The values of Young's modulus and Poisson's ratio shown here for 17 crystals that contain tellurium come from PET-MAD-S 1.6+D3(BJ) calculations carried out in UPET.

```
crystal               Young's modulus (GPa)  Poisson's ratio
W2TeSe3 (P2_1/m)                         69             0.23
Ga6Te4SeS (Cm)                           33             0.23
Sb4Te3S3 (C2/m)                          44             0.25
Bi2Sb2Te3S3 (Cm)                         43             0.25
BiSb3Te2Se4 (Pm)                         48             0.27
GaIn7TeSe7 (P3m1)                        39             0.27
Zn5Te3Se2 (R3m)                          69             0.28
AlCuTe2 (P3m1)                           56             0.32
Zn2Cd3Te5 (R3m)                          44             0.33
CdTe (P6_222)                            45             0.33
ZnCd2Te3 (C2)                            42             0.33
Mg4TeSeS2 (Pm)                           47             0.34
Mg7CdTe2Se2S4 (Pm)                       47             0.34
Zn2Cd4Te3S3 (C2)                         47             0.35
CdTe (wurtzite)                          35             0.35
CdCu4HgSn2Te8 (Amm2)                     42             0.36
PdPtTe4 (P2_1/c)                         36             0.42
```

Set against each other, the Poisson's ratio and the Young's modulus of these crystals show no clear connection. Some of these crystals exist only on paper, and calculations like these do not show which of them can be made.